Worked example: mean nearest-neighbour distance, density and maximum zone-centre phonon frequency without LO shift of elemental crystals

In this example, 14 elemental crystals are compared. Their mean nearest-neighbour distance, density and maximum zone-centre phonon frequency without LO shift were calculated with optB86b-vdW, using VASP.

| crystal | structure | mean nearest-neighbour distance (Å) | density (g/cm³) | max. phonon at Γ, no LO shift (cm⁻¹) |
|---|---|---|---|---|
| Be | hcp | 2.215 | 1.9 | 686.07 |
| S | P3_221 | 2.092 | 2.2 | 448.47 |
| Si | diamond | 2.362 | 2.3 | 504.38 |
| Si | P6_3/mmc | 2.357 | 2.3 | 501.69 |
| C | diamond | 1.546 | 3.5 | 1291.68 |
| Se | P3_221 | 2.457 | 5.2 | 197.69 |
| Sn | diamond | 2.856 | 5.5 | 180.33 |
| Te | P3_221 | 2.922 | 6.4 | 125.39 |
| Zr | hcp | 3.166 | 6.6 | 160.40 |
| Sn | I4_1/amd | 3.046 | 7.1 | 128.67 |
| Ag | hcp | 2.892 | 10.4 | 171.40 |
| Pd | hcp | 2.739 | 11.8 | 218.66 |
| Ru | hcp | 2.640 | 12.4 | 259.75 |
| Pt | hcp | 2.748 | 20.9 | 178.59 |

The maximum zone-centre phonon frequency without LO shift ranges from 125.39 cm⁻¹ for Te to 1291.68 cm⁻¹ for C. In general, the maximum zone-centre phonon frequency without LO shift tends to be lower where the mean nearest-neighbour distance is larger. This is a tendency, not a strict rule. Not all crystals follow the trend, as Si (diamond) and S show. The mean nearest-neighbour distance is larger for Si (diamond) (2.362 Å versus 2.092 Å), but the maximum zone-centre phonon frequency without LO shift of Si (diamond), 504.38 cm⁻¹, is higher than that of S, 448.47 cm⁻¹.